Calculated change in volume per atom and distance to the site's neighbours of point defects in crystals that contain tantalum

Using SIESTA, the change in volume per atom and distance to the site's neighbours were calculated at the PBEsol level for 11 point defects in crystals that contain tantalum, and the values are summarised in the following table.

```
crystal,crystal structure,defect,change in volume (%),mean distance to neighbours (Å)
TaNbO5,P2/m,10% N,23.152,1.920
Hf2Ta2NbC5,R-3m,20% B,1.634,2.275
TiTaSi2,P-6m2,11.1% Zr,1.270,2.840
Ta2O5,Pmmn,25% Sb,1.194,2.011
Ta2Si,I4/mcm,25% As,1.084,2.636
TaNb5N6,Pmm2,10% Hf,0.702,2.248
TaNbP2,Imm2,8.33% Si,0.461,2.542
ZrTa2Nb3N6,Amm2,8.33% O,0.328,2.256
LaTaO4,Cmc2_1,"Sn-doped, cell of 24 atoms",0.276,2.077
TaCu3S4,P-43m,8.33% Zn,0.212,2.405
TaP,I4_1md,5.56% Nb,0.036,2.520
```

No clear relationship between the distance to the site's neighbours and the change in volume per atom is apparent in this table. Of the crystals in the table, 3 contain oxygen. Their mean distance to the site's neighbours is 2.003 Å, whereas the remaining crystals average 2.465 Å.